Computed values for crystals that contain oxygen: minimum direct gaps

Using Quantum ESPRESSO 7.5 with BLYP, the minimum direct gaps were calculated for 9 crystals that contain oxygen, and the results are gathered in the table. Before these calculations, all structures were relaxed with PBEsol. Unlike the other columns, the mean atomic mass comes from the formula alone rather than from the calculations.

<table>
<tr><th>crystal</th><th>minimum direct gap (eV)</th><th>mean atomic mass (u)</th></tr>
<tr><td>LiBO2 (P2_1/c)</td><td>5.8</td><td>12.44</td></tr>
<tr><td>ZnWO4 (F-43m)</td><td>5.1</td><td>52.20</td></tr>
<tr><td>K2TeO3 (P-3)</td><td>3.8</td><td>42.30</td></tr>
<tr><td>ZrO2 (P2_1/c)</td><td>3.8</td><td>41.07</td></tr>
<tr><td>TiO2 (I4_1/amd)</td><td>2.6</td><td>26.62</td></tr>
<tr><td>Ag3AsO3 (R3c)</td><td>2.3</td><td>63.79</td></tr>
<tr><td>AlIn3O6 (R3)</td><td>2.0</td><td>46.74</td></tr>
<tr><td>YBi2ClO4 (P4/mmm)</td><td>1.7</td><td>75.79</td></tr>
<tr><td>Ba2HfPbO6 (P4/mmm)</td><td>0.8</td><td>75.63</td></tr>
</table>

Of all entries, LiBO2 shows the largest minimum direct gap, 5.8 eV, and Ba2HfPbO6 the smallest, 0.8 eV. There is a general trend for the mean atomic mass to be lower where the minimum direct gap is larger. ZnWO4 does not fit this tendency: its minimum direct gap is larger than that of TiO2 (5.1 eV against 2.6 eV), yet its mean atomic mass is higher (52.20 u against 26.62 u).